The following table contains the minimum direct gap and effective electron mass of 11 crystals that contain oxygen. These values were obtained by calculation with LDA, run in GPAW. Prior to these calculations, r2SCAN had been used to relax the crystal structures. The column of mean atomic mass followed from the formula alone and was not part of the calculated results. Whether every one of these crystals could be synthesised was not addressed by the calculations. Some were known only as hypothetical structures.

\begin{tabular}{lrrr}
\hline
crystal & minimum direct gap (eV) & electron mass (mₑ) & mean atomic mass (u) \\
\hline
K2SrC2O6 (R-3m) & 3.67 & 0.678 & 26.0 \\
HfTiAl4O10 (Amm2) & 3.28 & 3.844 & 30.9 \\
SrZrAl2O6 (I-42m) & 2.77 & 1.281 & 32.9 \\
SnSiO4 (F-43m) & 2.86 & 0.514 & 35.1 \\
Zn2SiSnO6 (R3) & 2.12 & 0.252 & 37.4 \\
BaHfN2O8 (P-3m1) & 3.06 & 0.710 & 39.3 \\
YGaO3 (Pnma) & 3.89 & 0.466 & 41.3 \\
NaLaHfSnO6 (I-4) & 3.98 & 0.638 & 55.5 \\
BaSr2Hf3O9 (P4/mmm) & 3.80 & 0.460 & 66.1 \\
Ba2CdO3 (Pnma) & 1.92 & 0.342 & 72.5 \\
BaAu2O2 (I4\_1/amd) & 1.51 & 0.314 & 112.7 \\
\hline
\end{tabular}

On the whole, where the effective electron mass was larger, the mean atomic mass was lower. One exception was NaLaHfSnO6, whose effective electron mass of 0.638 mₑ was larger than the 0.252 mₑ of Zn2SiSnO6, while its mean atomic mass, 55.5 u, was higher than that of Zn2SiSnO6, 37.4 u. Of the crystals in the table, HfTiAl4O10 had the largest effective electron mass, at 3.844 mₑ, and Zn2SiSnO6 the smallest, at 0.252 mₑ.